For 6 crystals of space group Pmn2_1 that contain oxygen, the table gives the band gaps as calculated with PBE0@PBE in GPAW 26.7.0. The structures entering these calculations are those obtained earlier by relaxation with PBEsol. Mean atomic masses are given by the formula of each crystal and are not calculated results.

```
crystal  band gap (eV)  mean atomic mass (u)
LaTaO4             6.4                    64
CdSO4              6.0                    35
SiGeO4             5.6                    27
TaAsO4             4.1                    53
WSnO5              3.2                    55
MoSnO5             3.2                    42
```

The table shows no clear relation between mean atomic mass and band gap.